## Computed density, formation energy and lattice parameter a of crystals of space group Pmmm that contain selenium

For 9 crystals of space group Pmmm that contain selenium, we calculated the density, formation energy and lattice parameter a with r2SCAN, using VASP 6.6.1. The results are collected in the table. The mean atomic mass follows from the formula of each crystal, so it is not a calculated result.

| crystal | mean atomic mass (u) | density (g/cm³) | formation energy (eV/atom) | a (Å) |
|---|---|---|---|---|
| Hg3SnTe2Se2 | 141.70 | 8.8 | -0.16 | 4.208 |
| Ba2AuSbSe4 | 113.66 | 6.0 | -1.05 | 4.430 |
| Cd3SnTe2Se2 | 108.64 | 6.8 | -0.45 | 4.218 |
| ZrHf3Se8 | 104.87 | 7.5 | -1.14 | 4.808 |
| Cd4TeSeS2 | 90.04 | 6.5 | -0.56 | 4.023 |
| AlInSe2 | 74.94 | 5.2 | -0.57 | 3.655 |
| NaSc2AgTeSe3 | 73.16 | 5.3 | -1.26 | 5.618 |
| Ge4SeS3 | 58.21 | 4.8 | -0.14 | 3.851 |
| Na3InSe2 | 56.96 | 3.0 | -0.75 | 4.129 |

With 5.618 Å, the lattice parameter a of NaSc2AgTeSe3 is the largest in this table. The lattice parameter a of AlInSe2, 3.655 Å, is the smallest. As a tendency, a crystal with a larger lattice parameter a has a lower formation energy. Not every pair fits. Take Hg3SnTe2Se2 (lattice parameter a 4.208 Å, formation energy -0.16 eV/atom) and AlInSe2 (lattice parameter a 3.655 Å, formation energy -0.57 eV/atom): Hg3SnTe2Se2 has the larger lattice parameter a, yet its formation energy is higher.